Densities of states near the Fermi level for a set of crystals that contain palladium

For 14 crystals that contain palladium, we calculated the densities of states near the Fermi level using BLYP as implemented in SIESTA 5.4.2, and the results are collected here. Structural relaxation was done separately, with PBEsol. The mean atomic mass is set by the formula, not by the calculations.

| crystal | structure | mean atomic mass (u) | DOS within 0.2 eV of the Fermi level (states/eV per atom) |
|---|---|---|---|
| FeNiPd | Imm2 | 73.65 | 0.691 |
| TiPdPt2Si3Ge | Pm | 87.67 | 0.499 |
| YPd2Si2 | I4/mmm | 71.58 | 0.458 |
| InNiPd | P4/nmm | 93.31 | 0.545 |
| NbPd3 | I4/mmm | 103.04 | 0.501 |
| KPdS6I | P312 | 51.64 | 0.623 |
| Pd2SiGe | C222 | 78.39 | 0.371 |
| PdPtGe2 | Pmc2_1 | 111.69 | 0.244 |
| TiPdSi2 | P2_1/m | 52.61 | 0.331 |
| NiPdPb | P4/nmm | 124.10 | 0.545 |
| Co5Pd | R32 | 66.85 | 0.881 |
| Fe3CoPd2 | P3m1 | 73.22 | 1.069 |
| Ni2Pd2Si3Ge | Pm | 60.89 | 0.321 |
| Hf2Pd | I4/mmm | 154.47 | 0.625 |

Among these crystals, Fe3CoPd2 has the highest density of states near the Fermi level (1.069 states/eV per atom) and PdPtGe2 the lowest (0.244 states/eV per atom). The mean atomic mass does not follow the density of states near the Fermi level in any obvious way here.